**Calculated elastic constant C44, Poisson's ratio and Young's modulus of crystals of three elements**

The table gives the elastic constant C44, Poisson's ratio and Young's modulus of 14 crystals of three elements, all of which I computed at the revPBE level using GPAW.

| crystal | structure | C44 (GPa) | Poisson's ratio | Young's modulus (GPa) |
|---|---|---|---|---|
| AlFe2Mo | Heusler | 116 | 0.36 | 185.17 |
| GaBP2 | P3m1 | 62 | 0.20 | 176.17 |
| GaAlP2 | P3m1 | 38 | 0.25 | 115.99 |
| LiZnP | half-Heusler | 51 | 0.18 | 114.65 |
| YPtBi | half-Heusler | 40 | 0.29 | 102.23 |
| GaAlAs2 | P3m1 | 32 | 0.24 | 95.01 |
| LiZnAs | half-Heusler | 41 | 0.20 | 91.76 |
| Al2SbAs | P-4m2 | 42 | 0.25 | 83.12 |
| Al2SbAs | P3m1 | 27 | 0.25 | 80.41 |
| Mg4GeSn | P4/mmm | 33 | 0.21 | 73.85 |
| InAlSb2 | P-4m2 | 30 | 0.26 | 59.84 |
| CsPbI3 | cubic perovskite | 4 | 0.29 | 15.57 |
| RbPbI3 | cubic perovskite | 3 | 0.30 | 15.05 |
| TlPbI3 | cubic perovskite | 2 | 0.33 | 13.30 |

- A higher elastic constant C44 mostly goes along with a higher Young's modulus in this set.
- An exception: Al2SbAs (P-4m2) has a higher elastic constant C44 than GaAlP2 (42 GPa against 38 GPa), yet its Young's modulus of 83.12 GPa is lower than the 115.99 GPa of GaAlP2.
- At the upper end of the Young's modulus values lies AlFe2Mo with 185.17 GPa. At the lower end lies TlPbI3 with 13.30 GPa.